I run GFN1-xTB calculations in tblite 0.8.0 for 8 crystals that contain gallium, and the table shows the resulting elastic constant C44, shear modulus and elastic constant C33. I include the mean atomic mass for comparison, but it comes straight from the formula, not from the calculations.

| crystal | structure | C44 (GPa) | mean atomic mass (u) | shear modulus (GPa) | C33 (GPa) |
|---|---|---|---|---|---|
| Al4Ga2As5N | P3m1 | 20.44 | 53.0 | 25.74 | 128 |
| Ga6BiPO14 | R3m | 22.79 | 40.1 | 32.36 | 139 |
| Al2Ga4As5P | P3m1 | 23.09 | 61.5 | 30.02 | 122 |
| Ga2In3AsN6 | P3m1 | 25.67 | 53.6 | 15.83 | 136 |
| Al3GaIn3P7 | R3m | 26.43 | 50.9 | 29.34 | 130 |
| Al2Ga5As5P2 | R3m | 27.73 | 59.9 | 31.73 | 115 |
| Al2GaInP4 | R3m | 28.96 | 45.3 | 33.10 | 134 |
| GaB3P2N2 | P3m1 | 93.17 | 24.0 | 91.67 | 390 |

The elastic constant C33 ranges from 115 GPa for Al2Ga5As5P2 up to 390 GPa for GaB3P2N2. As a rule, though not a strict one, a crystal with a higher mean atomic mass has a lower elastic constant C33. Compare Ga2In3AsN6 with Al3GaIn3P7. The mean atomic mass is 53.6 u for Ga2In3AsN6 and 50.9 u for Al3GaIn3P7. The elastic constant C33 is 136 GPa and 130 GPa. So Ga2In3AsN6 has the higher mean atomic mass and yet the higher elastic constant C33. Averaged over the crystals that contain aluminium, 5 in all, the elastic constant C33 is 126 GPa. For the rest it is 222 GPa.